The mean nearest-neighbour distance, surface energy and work function of 10 films that contain copper in this table come from WC calculations in SIESTA.

| crystal | crystal structure | film | mean nearest-neighbour distance (Å) | surface energy (J/m²) | work function (eV) |
|---|---|---|---|---|---|
| CuO(101) | P4_2/mmc | 7.7 Å | 1.8670 | 0.96 | 5.63 |
| NiCu2(110) | Immm | 10.2 Å | 2.4533 | 2.21 | 4.99 |
| ZrCuSiP(100) | P4/nmm | 7.1 Å | 2.4280 | 2.11 | 4.55 |
| NiCu(001) | P4/nmm | 7.0 Å | 2.4482 | 2.20 | 4.54 |
| Cu3Sn(100) | Pmmn | 4.3 Å | 2.5720 | 1.36 | 4.50 |
| Cu2SnTe3(010) | Imm2 | 19.3 Å | 2.5926 | 0.40 | 4.46 |
| CuAuSn2(10-10) | P-3m1 | 3.7 Å | 2.6319 | 0.83 | 4.33 |
| CuBi(11-20) | NiAs type | 6.6 Å | 2.6746 | 0.86 | 4.31 |
| Al4CuPt(100) | I422 | 9.1 Å | 2.5110 | 1.61 | 4.07 |
| CuSn4(110) | Ccce | 11.1 Å | 2.6837 | 0.65 | 4.07 |

A lower surface energy is mostly found in crystals whose mean nearest-neighbour distance is larger. The trend fails for NiCu2(110) against CuO(101). Mean nearest-neighbour distance: 2.4533 Å and 1.8670 Å. Surface energy: 2.21 J/m² and 0.96 J/m². So NiCu2(110) has the larger mean nearest-neighbour distance, yet its surface energy is higher. A further exception: CuBi(11-20) has a larger mean nearest-neighbour distance than Cu2SnTe3(010), 2.6746 Å against 2.5926 Å, but its surface energy is higher, 0.86 J/m² against 0.40 J/m². A similar mean nearest-neighbour distance need not mean a similar surface energy. Cu3Sn(100) has 2.5720 Å and 1.36 J/m², Cu2SnTe3(010) has 2.5926 Å and 0.40 J/m². Of all crystals here, NiCu2(110) has the highest surface energy and Cu2SnTe3(010) the lowest. Split by whether they contain tin, the crystals give mean surface energy values of 0.81 J/m² (4 crystals) and 1.66 J/m² (the rest).